**Distance to the site's neighbours and change in volume per atom of point defects in crystals that contain tin**

CP2K calculations at the LDA level were carried out for 10 point defects in crystals that contain tin, and the resulting distance to the site's neighbours and change in volume per atom are tabulated below.

\begin{tabular}{lrrrr}
\hline
crystal & crystal structure & defect & mean distance to neighbours (Å) & change in volume (\%) \\
\hline
Si3SnO8 & P2/m & Sb-doped, cell of 48 atoms & 2.064 & 4.011 \\
Si5Ge2SnC2 & R3m & 25\% B & 2.065 & 1.151 \\
Si5Sn & P3m1 & Co-doped, cell of 24 atoms & 2.175 & -2.380 \\
SiGe3Sn2 & P3m1 & Al-doped, cell of 24 atoms & 2.431 & -1.616 \\
MoSnS4 & P-6m2 & Bi-doped, cell of 24 atoms & 2.652 & 1.649 \\
ZrSn4Se2S8 & P3m1 & 25\% Bi & 2.750 & 1.344 \\
TiSnSe4 & P2/m & Bi-doped, cell of 24 atoms & 2.837 & 1.354 \\
Cd2Sn2Sb3P & C2 & 25\% Bi & 2.970 & 0.999 \\
SnTe & rock salt & Cl-doped, cell of 32 atoms & 3.113 & -0.481 \\
In2SnBi2 & C2/m & Tl-doped, cell of 30 atoms & 3.122 & 0.299 \\
\hline
\end{tabular}

No clear relation between the change in volume per atom and the distance to the site's neighbours is apparent in this table.